### Density and band gap of crystals of space group P3m1 that contain sulfur

This table reports calculated density and band gap for 13 crystals of space group P3m1 that contain sulfur. The calculations were made with PBEsol in GPAW. I obtained the mean atomic mass from the formula, not from the calculations.

| crystal | density (g/cm³) | band gap (eV) | mean atomic mass (u) |
|---|---|---|---|
| Mg6SeS5 | 2.31 | 2.655 | 32 |
| CaZnSeS | 3.46 | 1.756 | 54 |
| Sr3GeS | 3.60 | 0.224 | 74 |
| CaZn3SeS3 | 3.81 | 1.663 | 51 |
| Mg2HgS3 | 4.06 | 0.706 | 58 |
| MnCdS2 | 4.20 | 0.343 | 58 |
| Ge4TeSe4S3 | 5.18 | 0.000 | 69 |
| Cd4As2S | 5.28 | 0.000 | 90 |
| Cd7HgTe2S6 | 5.55 | 0.000 | 90 |
| Zn2HgTeS2 | 6.08 | 0.000 | 87 |
| ZnCdHg2S4 | 6.20 | 0.303 | 88 |
| Hg3SeS2 | 7.71 | 0.000 | 124 |
| HgPb2SeS2 | 8.52 | 0.189 | 126 |

Crystals with a larger band gap mostly have a lower mean atomic mass. ZnCdHg2S4 does not fit this tendency: its band gap is larger than that of Ge4TeSe4S3 (0.303 eV against 0.000 eV), yet its mean atomic mass is higher (88 u against 69 u). The mean band gap is 1.044 eV for the 6 crystals that contain selenium and 0.225 eV for the others.